# Point defects in crystals that contain hafnium and their calculated maximum atomic spin moment and substitution energy

Listed below are 12 point defects in crystals that contain hafnium together with their maximum atomic spin moment and substitution energy. These quantities were computed at the PBE level, and Quantum ESPRESSO 7.5 was used for all calculations.

| crystal | crystal structure | defect | max. spin moment of an atom (μB) | substitution energy (eV) |
|---|---|---|---|---|
| MgHfSi2O7 | C2 | Au-doped, cell of 44 atoms | 0.48 | 7.11 |
| HfTiO4 | I-4m2 | N-doped, cell of 30 atoms | 0.55 | 5.47 |
| HfSiO4 | F-43m | B-doped, cell of 24 atoms | 0.14 | 4.19 |
| ZrHfSi2O8 | I-4 | B-doped, cell of 24 atoms | 0.14 | 4.10 |
| HfZnFe2O6 | R3 | N-doped, cell of 40 atoms | 3.48 | 3.76 |
| Hf3TiO8 | I-42m | Ta-doped, cell of 24 atoms | 0.33 | 3.41 |
| HfVO4 | Pmn2_1 | Bi-doped, cell of 24 atoms | 0.73 | 3.37 |
| Li6Hf2O7 | C2/c | Y-doped, cell of 30 atoms | 0.22 | 3.27 |
| Hf3GeO8 | P-43m | Y-doped, cell of 24 atoms | 0.09 | 2.05 |
| HfGe2SnO8 | I-4 | Ga-doped, cell of 48 atoms | 0.09 | 1.46 |
| Hf2Cu | I4/mmm | Mn-doped, cell of 27 atoms | 3.49 | 1.17 |
| HfNi5 | F-43m | Pt-doped, cell of 24 atoms | 0.21 | -0.35 |

The lowest substitution energy is obtained for Pt-doped HfNi5, with -0.35 eV, and the highest for Au-doped MgHfSi2O7, with 7.11 eV. No consistent trend linking the maximum atomic spin moment to the substitution energy can be identified from the values listed. The mean substitution energy amounts to 5.13 eV for the 3 crystals that contain silicon and to 2.62 eV for the others. The defects are considered in the neutral state, with energies given for exchange of atoms with the pure elements.